Results for crystals that contain tin: formation energy and Debye temperature

The table lists the calculated formation energy and Debye temperature of 11 crystals that contain tin. All values were obtained with PET-OMat-S in UPET 0.3.1.

<table>
<tr><th>crystal</th><th>formation energy (eV/atom)</th><th>elastic Debye temperature (K)</th></tr>
<tr><td>Si14GeSn (Cm)</td><td>0.05</td><td>518.56</td></tr>
<tr><td>Si3Sn (P-4m2)</td><td>0.13</td><td>397.24</td></tr>
<tr><td>Si5Ge6Sn (Cm)</td><td>0.05</td><td>387.32</td></tr>
<tr><td>AlCu12Sn3 (P-6m2)</td><td>−0.04</td><td>308.70</td></tr>
<tr><td>Ni3SiSn3 (Cm)</td><td>−0.21</td><td>303.83</td></tr>
<tr><td>GeSnS2 (P4/mmm)</td><td>−0.28</td><td>283.48</td></tr>
<tr><td>Co2NiAuSn4 (P2/m)</td><td>−0.12</td><td>252.82</td></tr>
<tr><td>Sc4Au4Ge3Sn (P-43m)</td><td>−0.71</td><td>247.64</td></tr>
<tr><td>Ni3CuSn2Bi (Cm)</td><td>−0.03</td><td>233.19</td></tr>
<tr><td>Cd2Sn2As3P (C2)</td><td>−0.12</td><td>230.24</td></tr>
<tr><td>GeSnPb6C4 (C2)</td><td>1.17</td><td>204.42</td></tr>
</table>

The highest formation energy in the table is found for GeSnPb6C4, at 1.17 eV/atom, and the lowest for Sc4Au4Ge3Sn, at −0.71 eV/atom. No clear relation between the formation energy and the Debye temperature is apparent in this table.